Calculated values of volume per atom, band gap and density for 11 crystals that contain oxygen are collected in the table. All calculations used rVV10 and were run in Quantum ESPRESSO.

| crystal | volume per atom (Å³) | band gap (eV) | density (g/cm³) |
|---|---|---|---|
| GaCuO2 (P6_3/mmc) | 11.6 | 0.7 | 5.929 |
| Nb2O5 (C2/m) | 14.4 | 2.1 | 4.376 |
| AlAsO4 (I-4) | 16.2 | 3.9 | 2.837 |
| Ti2O3 (R-3c) | 10.7 | 0.0 | 4.478 |
| HfO2 (P4_2/nmc) | 11.4 | 4.6 | 10.222 |
| AuO2 (Fd-3m) | 16.8 | 0.0 | 7.541 |
| Pb4S3O (Pm) | 26.4 | 0.2 | 7.390 |
| NbO2 (Pa-3) | 11.1 | 0.0 | 6.220 |
| SiO2 (fluorite) | 8.2 | 1.5 | 4.063 |
| SiO2 (Pa-3) | 7.6 | 3.9 | 4.352 |
| HfSi2O6 (C222) | 17.3 | 4.4 | 3.519 |

The volume per atom ranges from 7.6 Å³ for SiO2 (Pa-3) to 26.4 Å³ for Pb4S3O. Ranked by volume per atom, the crystals show no orderly sequence in density.

The density of a crystal is its mean atomic mass over its volume per atom. For mass in u and volume in Å³, the factor 1.6605 converts the quotient to g/cm³. Although the volume per atom is almost equal for the two crystals (11.6 Å³ for GaCuO2, 11.4 Å³ for HfO2), they differ clearly in density (5.929 g/cm³ against 10.222 g/cm³).